Here we list 12 crystals of space group P-6m2 that contain carbon together with their elastic constant C44, elastic constant C11 and minimum optical phonon frequency. The values are results of SevenNet-0 calculations that we run in SevenNet.

```
crystal,C44 (GPa),C11 (GPa),min. optical phonon at Γ (cm⁻¹)
TiV2CN2,4,420.6,40.3
Zr4AlGeC2,51,172.8,52.2
TaVCN,74,250.2,149.5
Ta2SeC,57,352.2,75.1
Zr4AlInC2,44,171.9,47.0
NbAlMoC,48,238.6,48.4
TaWCN,62,486.0,45.6
Hf4AlGaC2,52,200.1,36.8
Zr4ZnGeC2,46,179.2,51.4
TaW2C3,113,462.2,73.1
Na2GaBC2,31,172.8,-183.4
HfNbMoC,29,232.7,35.5
```

The table shows a tendency for minimum optical phonon frequency and elastic constant C44 to rise together. The tendency does not hold for Zr4AlGeC2 and TaWCN. With 52.2 cm⁻¹ against 45.6 cm⁻¹, Zr4AlGeC2 has the higher minimum optical phonon frequency, yet its elastic constant C44 (51 GPa) is lower than that of TaWCN (62 GPa). A further case is Zr4AlInC2, which has a higher minimum optical phonon frequency than Hf4AlGaC2 (47.0 cm⁻¹ and 36.8 cm⁻¹) but an elastic constant C44 that is lower than the one for Hf4AlGaC2 (44 GPa versus 52 GPa).

Imaginary phonon frequencies appear as negative values below. A structure with such a value is not stable in the form we computed.